**Lattice parameter b and volume per atom of crystals of space group Pnma that contain sulfur**

Below are the lattice parameter b and volume per atom of 17 crystals of space group Pnma that contain sulfur. All values were calculated with PBE+D3(BJ), using VASP 6.6.1.

| crystal | b (Å) | volume per atom (Å³) |
|---|---|---|
| IrS2 | 3.580 | 16.56 |
| CuPS2 | 3.445 | 17.48 |
| P2S3 | 3.338 | 19.28 |
| YCuS2 | 3.881 | 19.60 |
| CuSbS2 | 3.766 | 20.10 |
| As2S3 | 3.556 | 20.77 |
| CuBiS2 | 3.892 | 21.38 |
| BiSbS3 | 3.916 | 23.86 |
| Bi2S3 | 3.978 | 24.28 |
| Sb2SeS2 | 3.887 | 24.35 |
| SbSCl | 3.863 | 24.66 |
| BiSCl | 3.987 | 25.28 |
| Sb2Se2S | 3.944 | 25.54 |
| SbSBr | 3.930 | 26.05 |
| AsSI | 3.836 | 26.39 |
| BiSBr | 4.054 | 26.80 |
| SbSI | 4.056 | 28.80 |

The volume per atom and the lattice parameter b tend to rise together. AsSI and Bi2S3 run against this tendency. AsSI has the larger volume per atom, 26.39 Å³ against 24.28 Å³, but its lattice parameter b, 3.836 Å, is smaller than the 3.978 Å of Bi2S3. Likewise, SbSCl has a larger volume per atom than CuBiS2 (24.66 Å³ vs. 21.38 Å³) and nevertheless a smaller lattice parameter b (3.863 Å vs. 3.892 Å). The largest volume per atom belongs to SbSI (28.80 Å³), the smallest volume per atom to IrS2 (16.56 Å³).